On the density of states near the Fermi level and outward shift of the neighbours of point defects in crystals that contain silicon

For 9 point defects in crystals that contain silicon, the density of states near the Fermi level and outward shift of the neighbours were calculated with r2SCAN using the unnamed code, and the results are given in the following table.

| crystal | crystal structure | defect | DOS within 0.4 eV of the Fermi level (states/eV per atom) | mean outward shift of neighbours (Å) |
|---|---|---|---|---|
| Ti3TaSi4 | Pmmm | Ti-on-Si antisite (site 2 of 2), cell of 32 atoms | 0.61 | -0.011 |
| CoNiPtSi3 | R3m | Pt vacancy, cell of 23 atoms | 0.47 | -0.015 |
| Co3NiSi4 | R3 | Ni vacancy, cell of 31 atoms | 0.33 | -0.042 |
| Ti3TaSi8 | Cm | Si vacancy (site 1 of 6), cell of 23 atoms | 0.27 | -0.044 |
| HfSi2 | Cmcm | Si vacancy (next to 6 Hf and 2 Si), cell of 29 atoms | 0.22 | -0.053 |
| Co3NiSi8 | R-3m | Co vacancy (site 1 of 2), cell of 35 atoms | 0.23 | -0.060 |
| HfTa2Si6 | C222 | Hf vacancy, cell of 35 atoms | 0.26 | -0.099 |
| TaNbSi2C4 | P3m1 | C vacancy (next to 3 Si and 1 Ta), cell of 31 atoms | 0.41 | -0.116 |
| SiGe | C2/c | Ge vacancy, cell of 31 atoms | 0.18 | -0.384 |

The outward shift of the neighbours and the density of states near the Fermi level generally rose together: a larger outward shift of the neighbours mostly went with a higher density of states near the Fermi level. This tendency did not hold for the Si vacancy in HfSi2 and the C vacancy in TaNbSi2C4. Although the Si vacancy in HfSi2 had the larger outward shift of the neighbours (-0.053 Å against -0.116 Å), its density of states near the Fermi level of 0.22 states/eV per atom was lower than the 0.41 states/eV per atom of the C vacancy in TaNbSi2C4. No crystal in the table exceeded the Ti-on-Si antisite in Ti3TaSi4 in outward shift of the neighbours (-0.011 Å), and none fell below the Ge vacancy in SiGe (-0.384 Å).